Electron affinity and ionisation energy for a set of sheets that contain bismuth

We ran r2SCAN+rVV10 calculations in VASP 6.6.1 for 11 sheets that contain bismuth and report their electron affinity and ionisation energy in the following table. The relaxation of the structures was carried out with r2SCAN+D3(BJ), before the calculations reported here.

| crystal | form | electron affinity (eV) | ionisation energy (eV) |
|---|---|---|---|
| LuBiS2O | single layer | 3.94 | 4.918 |
| BiSbTeSe2 | 2 layers | 4.70 | 5.614 |
| SrBiS2F | 2 layers | 4.42 | 5.310 |
| Bi2Se3 | 2 layers | 5.06 | 5.884 |
| Bi2Te3 | 2 layers | 4.41 | 5.290 |
| BiSb3Te2Se4 | single layer | 4.66 | 5.773 |
| Bi2S3 | 3 layers | 5.29 | 6.334 |
| BiSbTe2Se | 2 layers | 4.47 | 5.162 |
| Bi2Sb2Te5Se | 3 layers | 4.57 | 5.050 |
| Bi2S2O | single layer | 3.97 | 5.112 |
| Bi2Te2S | parallel, Te over Te | 4.51 | 5.533 |

In most cases, the crystal with the higher ionisation energy also has the larger electron affinity. Compare SrBiS2F and Bi2Sb2Te5Se: SrBiS2F has a higher ionisation energy, 5.310 eV against 5.050 eV, and still its electron affinity of 4.42 eV is smaller than the 4.57 eV of Bi2Sb2Te5Se. Of all entries, Bi2S3 has the highest ionisation energy (6.334 eV), while LuBiS2O has the lowest (4.918 eV).